## Crystals of space group Amm2 compared by formation energy and Young's modulus

For 10 crystals of space group Amm2, the formation energy and Young's modulus were computed at the SevenNet-0 level with SevenNet. The table gives the results. No calculation was needed for the mean atomic mass, which follows from the formula.

| crystal | formation energy (eV/atom) | Young's modulus (GPa) | mean atomic mass (u) |
|---|---|---|---|
| Hf2VRu3Si3 | -0.8301 | 127.9 | 88 |
| CeGd3O4 | -2.7468 | 56.1 | 84 |
| LaCeNi5Cu5 | -0.2535 | 104.6 | 74 |
| HfTiPb2O6 | -2.4690 | 92.7 | 74 |
| Zr2VRu3Si3 | -0.8094 | 127.6 | 69 |
| ZrTaSi4 | -0.5436 | 148.6 | 64 |
| BaSr3HF7 | -3.4702 | 66.0 | 45 |
| Sr3CaHF7 | -3.4709 | 71.3 | 36 |
| MnFe2Ni3B6 | -0.3145 | 167.8 | 34 |
| MnFeB2 | -0.4177 | 235.4 | 33 |

The Young's modulus spans from 56.1 GPa for CeGd3O4 to 235.4 GPa for MnFeB2. In most pairs of crystals, the one with the higher formation energy also has the higher Young's modulus. An exception appears between LaCeNi5Cu5 (formation energy -0.2535 eV/atom, Young's modulus 104.6 GPa) and ZrTaSi4 (formation energy -0.5436 eV/atom, Young's modulus 148.6 GPa). The formation energy is higher for LaCeNi5Cu5, but its Young's modulus is lower.